For each of 9 crystals that contain silicon, the table gives density, mean nearest-neighbour distance and formation energy. These are MACE-MPA-0 results obtained with MACE.

```
crystal              density (g/cm³)  mean nearest-neighbour distance (Å)  formation energy (eV/atom)
ZrTiSi4 (F222)                   4.6                                2.611                       -0.51
NiSi (P2_13)                     6.4                                2.354                       -0.46
Ni7PdSi8 (Cm)                    6.2                                2.298                       -0.50
PtIrSi2 (P2_1/m)                12.4                                2.426                       -0.72
Pd3Ir3Si2Ge (P-6)               13.0                                2.471                       -0.49
Ta4Si3C (Pm-3m)                 11.5                                2.457                        0.02
Nb2NiPtSi2 (P2_1/m)              9.5                                2.439                       -0.78
PdRuSiGe (P4mm)                  8.8                                2.551                       -0.36
LaGdRu4Si4 (Cmmm)                7.7                                2.562                       -0.90
```

ZrTiSi4 has the largest mean nearest-neighbour distance in the table (2.611 Å), Ni7PdSi8 the smallest (2.298 Å). Mean nearest-neighbour distance and formation energy show no clear relation in this table. Similar mean nearest-neighbour distance, different formation energy: PdRuSiGe (2.551 Å, -0.36 eV/atom) and LaGdRu4Si4 (2.562 Å, -0.90 eV/atom).

Calculations of this kind do not determine which crystals can be made. Some of those listed exist only on paper.